The table lists density, formation energy and volume per atom for 10 crystals of space group Cm. All values were calculated with PET-OMAD-S+D3(BJ) in UPET 0.3.1.

```
crystal      density (g/cm³)  formation energy (eV/atom)  volume per atom (Å³)
AlGaInN3                 5.8                      −0.739                12.061
Al2InN3                  5.0                      −1.020                11.753
AlGaInSb3                5.4                      −0.023                29.551
AlGaInAs3                5.1                      −0.243                23.733
Y4ScInN6                 6.3                      −1.673                13.196
In6SbAsP4                5.3                      −0.106                26.376
AlGa5N6                  5.8                      −0.826                11.036
Al4SbAsP2                3.4                      −0.312                22.348
AlGaInP3                 4.0                      −0.328                21.303
Al2GaIn3Sb6              5.4                       0.000                30.547
```

The formation energy is highest for Al2GaIn3Sb6 (0.000 eV/atom) and lowest for Y4ScInN6 (−1.673 eV/atom). A higher formation energy mostly goes with a larger volume per atom. AlGa5N6 does not follow this. Its formation energy is higher than that of Y4ScInN6, −0.826 eV/atom against −1.673 eV/atom. Yet its volume per atom is smaller: 11.036 Å³ against 13.196 Å³.